None of the values in this table are measured. The Young's modulus, elastic constant C44 and Poisson's ratio of these 11 crystals that contain iron come from PBEsol calculations carried out in VASP 6.6.1.

| crystal | structure | Young's modulus (GPa) | C44 (GPa) | Poisson's ratio |
|---|---|---|---|---|
| BaFe2As2 | I4/mmm | 119.38 | 52 | 0.268 |
| TiFeSb | half-Heusler | 130.80 | 38 | 0.340 |
| FeSn | CsCl type | 137.89 | 39 | 0.359 |
| Sr2YFeO6 | Fm-3m | 162.08 | 45 | 0.324 |
| Fe3PdN | Pm-3m | 256.22 | 89 | 0.303 |
| ZrFe2Sn | Heusler | 269.66 | 105 | 0.263 |
| AlFe | CsCl type | 276.79 | 152 | 0.258 |
| FeW3 | Fm-3m | 312.64 | 140 | 0.319 |
| FeSi | CsCl type | 320.23 | 108 | 0.294 |
| FePt2Mo | P4/mmm | 354.53 | 157 | 0.274 |
| VAlFe2 | Heusler | 366.74 | 143 | 0.245 |

Of all the crystals listed, VAlFe2 has the highest Young's modulus (366.74 GPa) and BaFe2As2 the lowest (119.38 GPa). As a rule, the crystals with a higher Young's modulus also have a higher elastic constant C44, though the rule is not strict.

FeSn and BaFe2As2 run against this: FeSn has the higher Young's modulus (137.89 GPa against 119.38 GPa), yet its elastic constant C44 is lower (39 GPa against 52 GPa). Another pair that goes against the trend is FeSi and AlFe. The Young's modulus of FeSi is higher, 320.23 GPa versus 276.79 GPa, but its elastic constant C44 of 108 GPa is lower than the 152 GPa of AlFe.